# Crystals of space group Pmm2, formation energy and effective hole mass

Calculated values of the formation energy and effective hole mass follow for 6 crystals of space group Pmm2. The method is PBEsol, and the program is VASP. The mean atomic mass requires no calculation beyond the formula.

```
crystal,formation energy (eV/atom),hole mass (mₑ),mean atomic mass (u)
TiPbSO2,-1.835,0.24,63.83
MgCdTeSe,-0.727,0.29,85.82
TaAlPb2O6,-2.305,0.46,71.83
YAgSO,-1.686,1.03,61.21
Zr4SO7,-3.194,1.14,42.41
Zr4Ti3SnO16,-3.099,2.60,36.80
```

The formation energy ranges from −3.194 eV/atom for Zr4SO7 to −0.727 eV/atom for MgCdTeSe. In most cases, a crystal whose formation energy is higher also has a higher mean atomic mass. Compare YAgSO with TaAlPb2O6: the formation energy is −1.686 eV/atom and −2.305 eV/atom, so YAgSO has the higher formation energy. The mean atomic mass of YAgSO (61.21 u) is nevertheless lower than that of TaAlPb2O6 (71.83 u).